# Calculated lattice parameter a, density and formation energy of crystals of space group Pnma that contain sulfur

This table brings together 7 crystals of space group Pnma that contain sulfur and reports their lattice parameter a, density and formation energy, which we compute with PET-MAD-S 1.6+D3(BJ) in UPET 0.3.1. The mean atomic mass does not come from the calculations but follows directly from the formula.

| crystal | a (Å) | density (g/cm³) | mean atomic mass (u) | formation energy (eV/atom) |
|---|---|---|---|---|
| BiSBr | 8.231 | 6.5 | 107.0 | −0.80 |
| SbSI | 8.556 | 5.2 | 93.6 | −0.54 |
| BiSCl | 7.872 | 5.9 | 92.2 | −0.88 |
| BiSbS3 | 11.301 | 5.7 | 85.4 | −0.46 |
| Ba2ZnS3 | 8.775 | 4.6 | 72.7 | −2.08 |
| Sb2S3 | 11.461 | 4.6 | 67.9 | −0.39 |
| Sr2ZnS3 | 8.414 | 4.0 | 56.1 | −2.05 |

The mean atomic mass and the density mostly rise together in this table. SbSI and BiSCl run against this trend: SbSI has the higher mean atomic mass (93.6 u against 92.2 u), yet its density is lower, 5.2 g/cm³ against 5.9 g/cm³. The lower density of SbSI compared with BiSCl comes from a larger volume per atom: 29.97 Å³, against 25.75 Å³. This outweighs the heavier atoms of SbSI. The 3 crystals that contain bismuth have a mean density of 6.0 g/cm³, the others one of 4.6 g/cm³.